Calculations with PBEsol in GPAW 26.7.0 were carried out for 12 films with (110) faces that contain molybdenum, and the resulting density of states near the Fermi level and work function are tabulated below.

| crystal | crystal structure | film | DOS within 0.2 eV of the Fermi level (states/eV per atom) | work function (eV) |
|---|---|---|---|---|
| PdPt3Mo2(110) | Pmm2 | 4.5 Å | 0.84 | 5.179 |
| MoB4(110) | Immm | 10.1 Å | 0.24 | 5.132 |
| ReWMo(110) | – | 9 Å, Re at the surface | 0.95 | 5.038 |
| WMo2(110) | – | 9 Å, Mo at the surface | 0.84 | 4.783 |
| AlRu2Mo(110) | Heusler | 4.3 Å | 0.63 | 4.774 |
| TaWMo2(110) | Heusler | 6.7 Å | 1.06 | 4.772 |
| NbWMo(110) | – | 9 Å, Nb at the surface | 0.78 | 4.687 |
| Fe3Co5Mo2(110) | – | 10 Å, Mo at the surface | 1.15 | 4.579 |
| TaMo2SbN2(110) | P4mm | 8.7 Å | 0.47 | 4.457 |
| TiMoSi4(110) | F222 | 6.1 Å | 0.62 | 4.317 |
| WMoN(110) | I4_1md | 6.0 Å | 0.82 | 4.301 |
| Ti2AlMo(110) | Heusler | 4.4 Å | 1.57 | 4.263 |

The work function ranges from 4.263 eV for Ti2AlMo(110) to 5.179 eV for PdPt3Mo2(110). The work function and the density of states near the Fermi level do not appear to be related in any clear way here.